Calculated values of band gaps for crystals that contain selenium

We calculate the band gaps of 8 crystals that contain selenium with PBE in VASP, and the table below gives the results. All structures have already been relaxed with LDA, and we use them as they are. The formula alone gives the mean atomic mass, so this column is not a calculated result.

```
crystal             band gap (eV)  mean atomic mass (u)
InMo3Se3 (P6_3/m)             0.0                  91.4
Cd4HgSeS4 (I-4m2)             0.7                  85.7
CdHgSeS (P3m1)                0.0                 106.0
Ge2SnTe2Se (P3m1)             0.3                  99.7
Cs2YAsSe (P-6m2)              0.2                 101.7
Ga2In2Te3Se (Fmm2)            0.0                 103.9
MgZn3Sn2Se6 (P31m)            0.3                  77.6
MgZn3Cd2Se6 (P31m)            1.3                  76.6
```

We see band gap and mean atomic mass move in opposite directions in most rows: a crystal with a larger band gap usually has a lower mean atomic mass. The tendency does not hold for Cs2YAsSe and InMo3Se3. Although Cs2YAsSe has the larger band gap of the two, 0.2 eV against 0.0 eV, its mean atomic mass of 101.7 u is higher than the 91.4 u of InMo3Se3. The mean band gap comes to 0.7 eV for the 3 crystals that contain cadmium and to 0.2 eV for the others.